Selected crystals of three elements: calculated mean nearest-neighbour distance, formation energy and density

For each of 10 crystals of three elements, the table gives the mean nearest-neighbour distance, formation energy and density as calculated with PET-OMat-S in UPET.

| crystal | structure | mean nearest-neighbour distance (Å) | formation energy (eV/atom) | density (g/cm³) |
|---|---|---|---|---|
| NbCr3C4 | Pmmm | 2.052 | 0.042 | 6.6 |
| Ni3RuSi8 | Cmmm | 2.364 | −0.354 | 5.0 |
| KMnS2 | C2/c | 2.469 | −0.916 | 2.7 |
| GaAlAs2 | P2/m | 2.497 | −0.221 | 4.2 |
| AlFe2Mo | I4/mmm | 2.530 | −0.186 | 7.8 |
| MnGaPt | half-Heusler | 2.585 | −0.327 | 10.0 |
| GaNi5Hg4 | P4/m | 2.586 | 0.099 | 12.8 |
| Sn2Pb3S7 | I4/mmm | 2.627 | −0.216 | 5.9 |
| KAgCl2 | P-3m1 | 2.921 | −1.291 | 3.4 |
| NiHgPb4 | I422 | 3.029 | 0.113 | 11.4 |

Crystals with a higher formation energy tend to have a higher density. The trend does not hold for NbCr3C4 relative to MnGaPt: formation energy 0.042 eV/atom against −0.327 eV/atom, density 6.6 g/cm³ against 10.0 g/cm³. The crystal with the higher formation energy thus has the lower density.